Computed lattice parameter c and Poisson's ratio for crystals of the WC type

Using MACE-MPA-0 in MACE 0.3.16, we calculated the lattice parameter c and Poisson's ratio of 7 crystals of the WC type, and the results are listed below. For mean atomic mass, the formula is all that is needed, so this column is not a calculated property.

```
crystal	mean atomic mass (u)	c (Å)	Poisson's ratio
ErLu	171	5.5106	0.29
AlP	29	3.0801	0.36
MgAl	26	4.8505	0.33
CoCu	61	4.2266	0.34
ZrS	62	3.4652	0.29
CoPt	127	4.2779	0.32
NiPd	83	4.2434	0.33
```

In most cases, the crystals with a higher mean atomic mass show a lower Poisson's ratio. Exceptions exist. For CoCu, the mean atomic mass is 61 u and the Poisson's ratio 0.34, for MgAl they are 26 u and 0.33, so the mean atomic mass of CoCu is higher while its Poisson's ratio is higher.